## Data: formation energy, mean nearest-neighbour distance and density of crystals of four elements

Calculated formation energy, mean nearest-neighbour distance and density of 8 crystals of four elements are given below. Method: LDA. Program: CP2K 2026.2. Mean atomic masses are taken from the formulas, not from the calculations.

```
crystal     structure  formation energy (eV/atom)  mean atomic mass (u)  mean nearest-neighbour distance (Å)  density (g/cm³)
Zn2GaPN4          I-4                      -0.781                  35.9                               1.7755             5.76
MgPbTeSe          R3m                      -0.688                 109.5                               2.8964             6.90
Al4TeSe2S        P3m1                      -0.655                  53.2                               2.4546             3.58
MgZnAsBr          R3m                      -0.536                  61.1                               2.4606             3.83
GaBAsN           P3m1                      -0.446                  42.4                               2.0677             5.13
Ge6Te2Se3S       C2/m                      -0.154                  80.0                               2.7470             6.01
SbAsTe2Se        C2/m                      -0.108                 106.2                               2.8267             6.37
MgInP2C2         Pmm2                       0.359                  37.5                               1.9409             3.75
```

The order by mean atomic mass and the order by mean nearest-neighbour distance are identical for all crystals in the table. The largest mean nearest-neighbour distance belongs to MgPbTeSe, at 2.8964 Å. The smallest belongs to Zn2GaPN4, at 1.7755 Å.